**Maximum shift of a host atom and density of states near the Fermi level calculated for point defects in crystals that contain carbon**

For each of 8 point defects in crystals that contain carbon, the following table gives the maximum shift of a host atom and density of states near the Fermi level as calculated with PBEsol in GPAW.

<table>
<tr><th>crystal</th><th>crystal structure</th><th>defect</th><th>max. shift of a host atom (Å)</th><th>DOS within 0.4 eV of the Fermi level (states/eV per atom)</th></tr>
<tr><td>GaMo2C</td><td>P6_3/mmc</td><td>Ga vacancy, cell of 31 atoms</td><td>0.041</td><td>0.57</td></tr>
<tr><td>Ta3NbC4</td><td>I4/mmm</td><td>Nb vacancy, cell of 31 atoms</td><td>0.079</td><td>0.31</td></tr>
<tr><td>Hf2TiC3</td><td>P-3m1</td><td>Ti vacancy, cell of 23 atoms</td><td>0.083</td><td>0.28</td></tr>
<tr><td>SiC</td><td>I4/mmm</td><td>Si vacancy, +2% biaxial strain in the (001) plane, cell of 31 atoms</td><td>0.105</td><td>0.25</td></tr>
<tr><td>Si3GeC2</td><td>P3m1</td><td>Ge-on-C antisite (site 2 of 2), cell of 24 atoms</td><td>0.420</td><td>0.21</td></tr>
<tr><td>Si2GeC</td><td>P6_3mc</td><td>Si-on-C antisite, cell of 32 atoms</td><td>0.386</td><td>0.19</td></tr>
<tr><td>Si8GeC3</td><td>P3m1</td><td>C vacancy (site 2 of 3), cell of 35 atoms</td><td>1.459</td><td>0.17</td></tr>
<tr><td>Si4Ge3C</td><td>Amm2</td><td>Ge interstitial, cell of 33 atoms</td><td>1.137</td><td>0.14</td></tr>
</table>

Crystals with a higher density of states near the Fermi level tend to have a smaller maximum shift of a host atom. One deviation concerns the Ge-on-C antisite in Si3GeC2 and the Si-on-C antisite in Si2GeC, where the density of states near the Fermi level is higher for the Ge-on-C antisite in Si3GeC2 (0.21 states/eV per atom, compared with 0.19 states/eV per atom for the Si-on-C antisite in Si2GeC) but the maximum shift of a host atom of the Ge-on-C antisite in Si3GeC2 (0.420 Å) is larger than that of the Si-on-C antisite in Si2GeC (0.386 Å).

On average, crystals that contain silicon (5 of them) show a density of states near the Fermi level of 0.19 states/eV per atom, and the others one of 0.39 states/eV per atom. Of all entries, the Ge interstitial in Si4Ge3C has the lowest density of states near the Fermi level at 0.14 states/eV per atom, whereas the Ga vacancy in GaMo2C reaches 0.57 states/eV per atom, the highest density of states near the Fermi level listed.